Longitudinal speed of sound, Debye temperature and bulk modulus in a set of crystals that contain oxygen

Listed here are 12 crystals that contain oxygen with their longitudinal speed of sound, Debye temperature and bulk modulus, calculated at the SevenNet-l3i5 level using SevenNet 0.13.0. The mean atomic mass is fixed by the formula of each crystal and is therefore not a calculated result.

| crystal | structure | mean atomic mass (u) | longitudinal speed of sound (km/s) | elastic Debye temperature (K) | bulk modulus (GPa) |
|---|---|---|---|---|---|
| BaTiSnPbO6 | Aem2 | 60.71 | 3.701 | 292 | 46.8 |
| ZrHfGe2O8 | Pm | 45.25 | 4.471 | 313 | 88.4 |
| LuYTa2O8 | P2 | 62.81 | 4.133 | 338 | 78.5 |
| SrMnTeO6 | P312 | 40.68 | 5.450 | 405 | 88.1 |
| MgRuO3 | R-3 | 34.67 | 6.351 | 445 | 153.6 |
| Na2BeO2 | I4/mmm | 17.40 | 5.951 | 452 | 47.6 |
| ScTaO4 | Pnc2 | 48.32 | 6.129 | 462 | 162.1 |
| Ba3Ti2NbO9 | P-3m1 | 49.64 | 6.458 | 509 | 144.2 |
| MgGa2O4 | spinel | 32.54 | 7.135 | 565 | 160.9 |
| Mg2Si2GeO8 | C2/m | 23.49 | 7.457 | 656 | 107.2 |
| Mg4ZnO5 | R-3m | 24.26 | 7.924 | 705 | 145.1 |
| SiC3O8 | C2 | 16.01 | 7.731 | 789 | 75.1 |

The table shows a general trend of higher longitudinal speeds of sound in crystals with higher Debye temperatures. LuYTa2O8 does not fit this tendency: its Debye temperature is higher than that of ZrHfGe2O8 (338 K against 313 K), yet its longitudinal speed of sound is lower (4.133 km/s against 4.471 km/s). Of the crystals in the table, Mg4ZnO5 has the highest longitudinal speed of sound (7.924 km/s) and BaTiSnPbO6 the lowest (3.701 km/s).

Not all of these crystals are necessarily possible to make, and calculations of this kind do not settle the question. Some exist only on paper.